Distance to the site's neighbours, change in volume per atom and substitution energy across a set of lanthanum-doped crystals

The table below lists the distance to the site's neighbours, change in volume per atom and substitution energy of 11 lanthanum-doped crystals. All values were calculated with PBEsol in VASP.

\begin{tabular}{lrrrrr}
\hline
crystal & crystal structure & defect & mean distance to neighbours (Å) & change in volume (\%) & substitution energy (eV) \\
\hline
BaSrZrHfO6 & P4/mmm & La-doped, cell of 40 atoms & 2.256 & 3.7 & 4.864 \\
Y2CoAgBi2 & R3m & La-doped, cell of 24 atoms & 2.542 & 1.4 & -0.078 \\
YNi & Pnma & La-doped, cell of 32 atoms & 2.895 & 0.6 & 0.339 \\
BaH2 & Pnma & La-doped, cell of 24 atoms & 2.481 & -4.0 & 0.420 \\
SrPtSi & P2\_13 & La-doped, cell of 24 atoms & 3.612 & -0.6 & -0.458 \\
Sc2Si2O7 & Fd-3m & La-doped, cell of 44 atoms & 2.269 & 3.3 & 1.355 \\
MgZnO2 & Cm & La-doped, cell of 24 atoms & 2.253 & 6.6 & 0.443 \\
SrSi2 & I4\_1/amd & La-doped, cell of 30 atoms & 3.239 & -0.4 & -0.968 \\
SrAg2Si2 & I4/mmm & La-doped, cell of 25 atoms & 3.320 & -0.6 & -0.870 \\
Ba3Si4 & P4\_2/mnm & La-doped, cell of 28 atoms & 3.209 & -2.6 & -0.616 \\
Sr3AlO4F & I4/mcm & La-doped, cell of 36 atoms & 2.783 & 0.9 & 1.702 \\
\hline
\end{tabular}

As a rule, crystals with a larger distance to the site's neighbours have a lower substitution energy, though the rule does not hold in every case. We can see an exception when we compare La-doped SrPtSi with La-doped SrSi2. La-doped SrPtSi has the larger distance to the site's neighbours (3.612 Å against 3.239 Å), and yet its substitution energy of -0.458 eV is higher than the -0.968 eV of La-doped SrSi2. The crystal with the highest substitution energy is La-doped BaSrZrHfO6 (4.864 eV), and the one with the lowest substitution energy is La-doped SrSi2 (-0.968 eV).